Crystals of space group I-42m: band gap, volume per atom, density and formation energy

For 12 crystals of space group I-42m, the table gives the band gap, volume per atom, density and formation energy as calculated with PBEsol. The calculations were run in Quantum ESPRESSO 7.5.

| crystal | band gap (eV) | volume per atom (Å³) | density (g/cm³) | formation energy (eV/atom) |
|---|---|---|---|---|
| BaRu2PbO6 | 0.0 | 12.4 | 8.597 | −1.43 |
| BaHfGa2O6 | 2.7 | 11.4 | 7.998 | −2.42 |
| ZrHfNb2O8 | 0.0 | 10.6 | 7.601 | −2.98 |
| Zr2HfTiO8 | 3.5 | 10.9 | 6.841 | −3.45 |
| MgAu2GeSe4 | 0.0 | 25.1 | 6.666 | −0.30 |
| Cu2HgSnSe4 | 0.0 | 24.2 | 6.550 | −0.25 |
| NaLaSn2O6 | 2.0 | 12.9 | 6.390 | −2.17 |
| ZnCu2SiTe4 | 0.2 | 26.1 | 5.806 | −0.11 |
| NaScRu2O6 | 0.0 | 10.9 | 5.590 | −1.65 |
| KLaTi2O6 | 2.0 | 11.7 | 5.242 | −3.13 |
| K3TaO8 | 3.2 | 14.9 | 3.958 | −1.50 |
| Na2SrPbS4 | 1.6 | 25.5 | 3.825 | −1.00 |

As a rule, a higher formation energy goes with a larger volume per atom in this table, with some exceptions. Compare NaScRu2O6 and KLaTi2O6: the formation energy is higher for NaScRu2O6 (−1.65 eV/atom, against −3.13 eV/atom), but the volume per atom is smaller (10.9 Å³, against 11.7 Å³). Of all the crystals here, ZnCu2SiTe4 has the largest volume per atom (26.1 Å³), while ZrHfNb2O8 has the smallest (10.6 Å³).